Calculated volume per atom and effective electron mass for crystals of space group Immm

For 9 crystals of space group Immm, the volume per atom and effective electron mass given here come from PBE calculations run in VASP.

| crystal | volume per atom (Å³) | electron mass (mₑ) |
|---|---|---|
| Li2PdSe2 | 21.58 | 0.28 |
| Li2PdS2 | 18.48 | 0.39 |
| La3Sn2N3O4 | 14.90 | 0.50 |
| HfSn3O8 | 12.66 | 0.26 |
| HfSiSn2O8 | 11.50 | 0.29 |
| Hf2SiSnO8 | 11.47 | 0.38 |
| SiSn3O8 | 11.43 | 0.21 |
| Si3SnO8 | 9.17 | 0.33 |
| Si3GeO8 | 8.46 | 0.40 |

Li2PdSe2 has the largest volume per atom in the table (21.58 Å³), and Si3GeO8 has the smallest volume per atom (8.46 Å³). In this set, volumes per atom and effective electron masses vary without any clear connection. The volume per atom barely separates Hf2SiSnO8 (11.47 Å³) from SiSn3O8 (11.43 Å³). The effective electron mass does: 0.38 mₑ against 0.21 mₑ.